Values of ionisation energy, band gap and electron affinity for 18 films that contain germanium are given below. They were computed with SIESTA using PBE. Input structures: relaxed with PBEsol.

```
crystal,crystal structure,film,ionisation energy (eV),band gap (eV),electron affinity (eV)
Ag2GeO3(100),Pmmn,6.1 Å,5.32,0.22,5.104
GeSn(0001),R-3m,"7.1 Å, H-capped",4.51,0.28,4.226
GeO2(001),rutile,7.2 Å,6.84,0.45,6.391
Ge3Pb(11-20),P3m1,4.2 Å,4.57,0.46,4.109
Si3Ge2C(100),I-4m2,"7.3 Å, H-capped",4.05,0.50,3.551
Si2Ge3Sn(010),Imm2,"18.2 Å, H-capped",4.10,0.59,3.511
GeTe(11-20),R3m,12.5 Å,4.55,0.62,3.931
Ge4Te2SeS(010),Cm,10.0 Å,4.67,0.68,3.996
CdCu2GeSe4(100),I-42m,8.6 Å,5.29,0.68,4.610
SiGe(10-10),wurtzite,"13.6 Å, H-capped",4.34,0.80,3.535
Si3Ge2(100),C2/m,"9.8 Å, H-capped",4.38,1.09,3.288
SiGeSn(11-20),P3m1,"8.3 Å, H-capped",4.51,1.14,3.374
Si2GeSn(11-20),R3m,"8.1 Å, H-capped",4.51,1.18,3.336
ZnGeN2(100),Pna2_1,13.6 Å,5.22,1.21,4.006
ZrGeO4(010),Cmmm,6.7 Å,7.38,1.81,5.573
SiGe2Sn(11-20),R3m,"4.1 Å, H-capped",4.88,2.02,2.868
Al4GeO8(001),C2/m,22.7 Å,6.63,2.05,4.576
SiGeO4(100),P-42_1m,4.3 Å,8.57,3.18,5.390
```

- Crystals with a higher ionisation energy tend to have a larger electron affinity.
- The tendency does not hold for SiGe2Sn(11-20) compared with Si3Ge2C(100). Although SiGe2Sn(11-20) has the higher ionisation energy (4.88 eV, against 4.05 eV for Si3Ge2C(100)), its electron affinity of 2.868 eV is smaller than the 3.551 eV of Si3Ge2C(100).
- A further exception is Ge4Te2SeS(010), which has the higher ionisation energy (4.67 eV against 4.51 eV for GeSn(0001)), yet its electron affinity is smaller than that of GeSn(0001) (3.996 eV against 4.226 eV).
- Of all entries, GeO2(001) has the largest electron affinity, at 6.391 eV, and SiGe2Sn(11-20) the smallest, at 2.868 eV.
- For the 5 entries that contain oxygen, the mean electron affinity is 5.407 eV. It is 3.719 eV for all other entries.